# Transverse speed of sound and lattice parameter a of crystals of the CsCl type

Here we give calculated transverse speed of sound and lattice parameter a for 12 crystals of the CsCl type. All values come from PET-OMat-S runs in UPET.

```
crystal  transverse speed of sound (km/s)  a (Å)
TiFe                                  3.7   2.95
MnRu                                  3.3   2.99
TiOs                                  3.2   3.10
ZrRu                                  3.0   3.27
ZnRh                                  2.6   3.02
MnMo                                  2.3   2.99
TiNi                                  2.2   3.00
ErZn                                  1.9   3.54
LiIn                                  1.9   3.41
CoSn                                  1.4   3.15
ThBi                                  1.3   3.94
CaPd                                  1.3   3.54
```

Crystals with a larger lattice parameter a tend to have a lower transverse speed of sound. TiOs runs against this trend: its lattice parameter a is larger than that of MnMo (3.10 Å against 2.99 Å), yet its transverse speed of sound, at 3.2 km/s, is higher than the 2.3 km/s of MnMo.

Likewise, the transverse speed of sound of ZrRu is higher than that of TiNi (3.0 km/s against 2.2 km/s), even though ZrRu has the larger lattice parameter a, 3.27 Å compared with 3.00 Å. Compare MnRu and TiNi. Their lattice parameters a are close, 2.99 Å and 3.00 Å, yet their transverse speeds of sound are 3.3 km/s and 2.2 km/s. Averaged over the 3 entries that contain titanium, the transverse speed of sound is 3.0 km/s. For the rest it is 2.1 km/s.